**Boron-doped crystals: density of states near the Fermi level and substitution energy from calculation**

For 8 boron-doped crystals, the density of states near the Fermi level and substitution energy were calculated with LDA in CP2K 2026.2, and the table gathers the results.

| crystal | crystal structure | defect | DOS within 0.4 eV of the Fermi level (states/eV per atom) | substitution energy (eV) |
|---|---|---|---|---|
| Ge | diamond | B-doped, cell of 32 atoms | 0.1 | 0.806 |
| Si5Ge3C2 | R3m | B-doped, cell of 30 atoms | 0.1 | -1.468 |
| ZrTiN2 | R-3m | B-doped, cell of 32 atoms | 0.3 | 3.271 |
| Si5Sn | P-3m1 | B-doped, cell of 36 atoms | 0.1 | 0.166 |
| SiC | Cm | B-doped, cell of 30 atoms | 0.1 | -1.966 |
| Sc2C | CdI2 type | B-doped, cell of 27 atoms | 0.9 | 1.427 |
| Si2Ge3Sn | P3m1 | B-doped, cell of 24 atoms | 0.1 | 0.927 |
| Si5Sn3 | P3m1 | B-doped, cell of 32 atoms | 0.1 | 0.535 |

Across the table, substitution energies run from -1.966 eV for B-doped SiC to 3.271 eV for B-doped ZrTiN2. Where the substitution energy is higher, the density of states near the Fermi level is usually higher too. B-doped ZrTiN2 and B-doped Sc2C do not fit the pattern. The substitution energy of B-doped ZrTiN2, 3.271 eV, is higher than that of B-doped Sc2C, 1.427 eV, but its density of states near the Fermi level is lower: 0.3 states/eV per atom versus 0.9 states/eV per atom. Splitting the table helps: the 5 entries that contain silicon average -0.361 eV in substitution energy, the remaining ones 1.835 eV.

Each defect is neutral, and any atom added or removed is taken from or given to the pure element.